Crystals of space group Cmcm, with calculated volume per atom and density

Below are 8 crystals of space group Cmcm. For each, the table gives volume per atom and density as calculated with r2SCAN in VASP 6.6.1.

| crystal | volume per atom (Å³) | density (g/cm³) |
|---|---|---|
| Ga2O3 | 9.3 | 6.715 |
| Hf2NbN3 | 11.3 | 12.084 |
| Al3CoNiCu | 12.2 | 5.965 |
| CoHS2 | 13.7 | 3.747 |
| HfAl | 18.7 | 9.120 |
| YGe3 | 20.6 | 6.172 |
| K2NiAs2 | 26.4 | 3.609 |
| CaSe4S | 30.6 | 3.506 |

There is a tendency here. Crystals with a larger volume per atom usually have a lower density. HfAl goes against this: its volume per atom is larger than that of Al3CoNiCu (18.7 Å³ against 12.2 Å³), yet its density is higher (9.120 g/cm³ against 5.965 g/cm³). Why is HfAl denser than Al3CoNiCu with more volume per atom? Its atoms are heavier on average, 103 u against 44 u. The largest volume per atom is that of CaSe4S, at 30.6 Å³. The smallest volume per atom is that of Ga2O3, at 9.3 Å³.